The table below gives the minimum direct gap, effective hole mass, formation energy and density of 7 crystals that contain cerium, all calculated with PBEsol in VASP 6.6.1.

| crystal | minimum direct gap (eV) | hole mass (mₑ) | formation energy (eV/atom) | density (g/cm³) |
|---|---|---|---|---|
| Ce2ZrO6 (P-3m1) | 1.9 | 2.18 | -3.52 | 7.0 |
| CeSnO4 (C2/c) | 1.9 | 2.00 | -2.57 | 7.0 |
| CeHfO4 (C2/c) | 1.9 | 1.83 | -3.55 | 8.5 |
| Ce2HfO6 (Immm) | 2.0 | 1.50 | -3.54 | 8.4 |
| CeTeO (half-Heusler) | 0.8 | 1.22 | -1.19 | 6.5 |
| CeSeO (half-Heusler) | 1.1 | 1.19 | -1.85 | 6.5 |
| CeSO (half-Heusler) | 1.3 | 1.18 | -2.20 | 5.7 |

On the whole, the effective hole mass is larger where the density is higher. An exception is CeHfO4: its density is higher than that of Ce2ZrO6 (8.5 g/cm³ against 7.0 g/cm³), yet its effective hole mass is smaller (1.83 mₑ against 2.18 mₑ).